**Computed band gap and ionisation energy for films with (11-20) faces**

For 16 films with (11-20) faces, the table lists band gap and ionisation energy. These are calculated values, obtained with PBE in SIESTA. These calculations start from structures relaxed earlier with PBEsol.

| crystal | crystal structure | film | band gap (eV) | ionisation energy (eV) |
|---|---|---|---|---|
| Lu2Tl5Bi3Te10(11-20) | – | 11 Å, Lu at the surface | 0.43 | 4.3 |
| Li2AlCuAs2(11-20) | R3m | 8.3 Å | 0.54 | 3.8 |
| ScTlSe2(11-20) | R-3m | 5.8 Å | 0.55 | 4.2 |
| YScAlN3(11-20) | P3m1 | 4.8 Å | 0.61 | 3.2 |
| SrAl2Si2(11-20) | P-3m1 | 4.2 Å | 0.69 | 3.8 |
| Cd2Pb3Te4Se(11-20) | R-3m | 8.8 Å | 0.76 | 4.7 |
| In3Sb2As(11-20) | P3m1 | 9.0 Å | 0.88 | 4.6 |
| Al3In2As3P2(11-20) | R3m | 8.1 Å | 1.27 | 5.2 |
| SiGe(11-20) | R-3m | 7.9 Å, H-capped | 1.28 | 4.6 |
| Cd3HgTe3Se(11-20) | R3m | 9.1 Å | 1.41 | 5.2 |
| Al4GaSb4P(11-20) | R3m | 4.3 Å | 1.54 | 5.0 |
| In3SbAsP(11-20) | P3m1 | 4.4 Å | 1.61 | 5.0 |
| In2AsP(11-20) | P3m1 | 4.2 Å | 1.94 | 5.4 |
| MgZnHgTe3(11-20) | P3m1 | 4.5 Å | 2.41 | 5.4 |
| Zn2TeS(11-20) | R3m | 4.0 Å | 3.14 | 5.7 |
| ZnS(11-20) | P6_3mc | 3.8 Å | 3.61 | 6.3 |

If you compare two crystals, the one with the larger band gap usually has the higher ionisation energy as well. The trend breaks down for YScAlN3(11-20) and Lu2Tl5Bi3Te10(11-20). Although YScAlN3(11-20) has the larger band gap of the two (0.61 eV and 0.43 eV), its ionisation energy is lower than that of Lu2Tl5Bi3Te10(11-20) (3.2 eV and 4.3 eV). Averaged over the 3 crystals that contain zinc, the band gap is 3.05 eV. For the others it is 1.04 eV. The band gap is largest for ZnS(11-20), at 3.61 eV, and smallest for Lu2Tl5Bi3Te10(11-20), at 0.43 eV.